This table lists 9 films with (11-20) faces that contain sulfur with their electron affinity, surface energy and band gap. All values were calculated with r2SCAN in GPAW 26.7.0.

\begin{tabular}{lrrrrr}
\hline
crystal & crystal structure & film & electron affinity (eV) & surface energy (J/m²) & band gap (eV) \\
\hline
KYS2(11-20) & R-3m & 8.1 Å & 2.006 & 0.742 & 2.896 \\
RbYS2(11-20) & R-3m & 4.1 Å & 1.936 & 0.507 & 3.490 \\
Mg3Se2S(11-20) & P3m1 & 4.1 Å & 2.955 & 0.478 & 3.401 \\
CdS(11-20) & wurtzite & 6.2 Å & 3.904 & 0.460 & 2.401 \\
Zn4SeS3(11-20) & P3m1 & 7.7 Å & 3.273 & 0.436 & 3.066 \\
PbS(11-20) & P6\_3mc & 6.2 Å & 3.801 & 0.432 & 1.409 \\
Zn2CdSeS2(11-20) & P3m1 & 3.9 Å & 3.413 & 0.304 & 2.839 \\
Pb3Se2S(11-20) & P-3m1 & 8.5 Å & 3.337 & 0.292 & 1.438 \\
ZnHgSeS(11-20) & P3m1 & 8.1 Å & 4.323 & 0.261 & 1.780 \\
\hline
\end{tabular}

Across the table, a smaller band gap is mostly found in crystals whose electron affinity is larger. Not every pair follows this. CdS(11-20) has a larger electron affinity than Pb3Se2S(11-20), 3.904 eV against 3.337 eV, yet its band gap is larger: 2.401 eV against 1.438 eV. Of all entries, ZnHgSeS(11-20) has the largest electron affinity (4.323 eV) and RbYS2(11-20) the smallest (1.936 eV). For Zn4SeS3(11-20) the electron affinity is 3.273 eV, for Pb3Se2S(11-20) it is 3.337 eV, almost the same. The band gap differs clearly, with 3.066 eV for Zn4SeS3(11-20) and 1.438 eV for Pb3Se2S(11-20).